Films that contain arsenic: band gap and ionisation energy

Listed are 7 films that contain arsenic together with their band gap and ionisation energy. The numbers come from calculations with RPBE, run in SIESTA. The geometries used here come from an earlier relaxation with PBE, not with the method that produced the tabulated values.

```
crystal          crystal structure    film  band gap (eV)  ionisation energy (eV)
KMgAs(100)                  P4/nmm   9.2 Å            1.1                    3.11
In2SbAs(11-20)                 R3m   6.8 Å            0.5                    4.57
AlIn4As5(11-20)                R3m   8.6 Å            1.2                    4.83
Al5As4P(100)                  Imm2   6.0 Å            0.3                    5.12
Ga2AsP(11-20)                  R3m   4.0 Å            2.0                    5.20
AlAs(11-20)               wurtzite  12.1 Å            1.7                    5.23
Al4GaAs5(100)                 Imm2   4.1 Å            2.0                    5.38
```

By and large, the ionisation energy and the band gap rise together here: where the ionisation energy is higher, the band gap is usually larger too. The trend does not hold for Al5As4P(100) compared with KMgAs(100). Although Al5As4P(100) has the higher ionisation energy, 5.12 eV against 3.11 eV, its band gap of 0.3 eV is smaller than the 1.1 eV of KMgAs(100).